Elastic constant C12, elastic constant C11 and mean nearest-neighbour distance of crystals with the wurtzite structure

Below are 6 crystals with the wurtzite structure. The elastic constant C12, elastic constant C11 and mean nearest-neighbour distance in the table come from revPBE+D3(BJ) calculations run in CP2K.

| crystal | C12 (GPa) | C11 (GPa) | mean nearest-neighbour distance (Å) |
|---|---|---|---|
| BN | 130.55 | 971 | 1.5538 |
| AlN | 137.86 | 393 | 1.8738 |
| GaN | 122.42 | 331 | 1.9564 |
| ZnO | 113.92 | 184 | 1.9913 |
| InN | 101.27 | 199 | 2.1752 |
| AlSb | 40.43 | 103 | 2.6421 |

The elastic constant C11 and the mean nearest-neighbour distance tend to move in opposite directions in this table. InN and ZnO go against this: the elastic constant C11 of InN is higher (199 GPa against 184 GPa), yet its mean nearest-neighbour distance is larger (2.1752 Å against 1.9913 Å). Replacing one element by the next one down its group increases the mean nearest-neighbour distance at each step: BN 1.5538 Å, AlN 1.8738 Å, GaN 1.9564 Å, InN 2.1752 Å.